### Calculated maximum zone-centre phonon frequency without LO shift, minimum optical phonon frequency and band gap for crystals that contain chlorine

Calculated values of maximum zone-centre phonon frequency without LO shift, minimum optical phonon frequency and band gap for 7 crystals that contain chlorine follow. All runs used PBE+D3(BJ) in VASP.

| crystal | max. phonon at Γ, no LO shift (cm⁻¹) | min. optical phonon at Γ (cm⁻¹) | band gap (eV) |
|---|---|---|---|
| ScNbP2Cl2 (Pm) | 402.2 | 150.63 | 0.0 |
| InBiPCl (R3m) | 251.7 | 56.63 | 0.0 |
| RbKCl2 (P4/mmm) | 148.5 | 47.21 | 5.0 |
| CuCl (P4/nmm) | 249.4 | 46.57 | 0.9 |
| HgICl (P-4m2) | 209.9 | 10.95 | 0.7 |
| InTeCl (P6_3mc) | 209.1 | -28.09 | 0.6 |
| Be2BiCl (P3m1) | 418.9 | -220.65 | 0.0 |

Maximum zone-centre phonon frequency without LO shift and band gap mostly move in opposite directions here. One exception: CuCl has a higher maximum zone-centre phonon frequency without LO shift than InTeCl (249.4 cm⁻¹ against 209.1 cm⁻¹), while its band gap is larger (0.9 eV against 0.6 eV). Imaginary frequencies are listed as negative values. Any such value means the structure is not stable as given.